**Films that contain germanium and their calculated electron affinity, band gap and ionisation energy**

This table gives the electron affinity, band gap and ionisation energy of 8 films that contain germanium as calculated with PBEsol in SIESTA 5.4.2. Structural relaxation was not part of these runs. It had been done before, with r2SCAN.

```
crystal         crystal structure              film  electron affinity (eV)  band gap (eV)  ionisation energy (eV)
GeO2(100)                  rutile             6.6 Å                     6.0          2.316                     8.3
Cu2GeS3(100)                 Imm2             5.6 Å                     5.0          0.156                     5.2
Sc2GeTe4(100)               I-4m2             5.8 Å                     4.2          0.753                     4.9
Li2GePbS4(100)              I-42m            16.2 Å                     4.2          1.874                     6.0
Cu2GeSe3(100)                Imm2             4.0 Å                     4.1          0.806                     4.9
GeSn(10-10)              wurtzite  11.2 Å, H-capped                     3.8          0.431                     4.3
Ge3Sn(11-20)                  R3m   6.3 Å, H-capped                     3.3          1.152                     4.5
Si2Ge3Sn(100)              Pmn2_1   6.1 Å, H-capped                     3.1          1.499                     4.6
```

Crystals with a higher ionisation energy tend to have a larger electron affinity as well. The tendency does not hold for Si2Ge3Sn(100) compared with GeSn(10-10). With 4.6 eV its ionisation energy is higher than the 4.3 eV of GeSn(10-10), while its electron affinity of 3.1 eV is smaller than 3.8 eV. If only the 3 crystals that contain tin are taken, the mean electron affinity is 3.4 eV. For the crystals that remain it is 4.7 eV.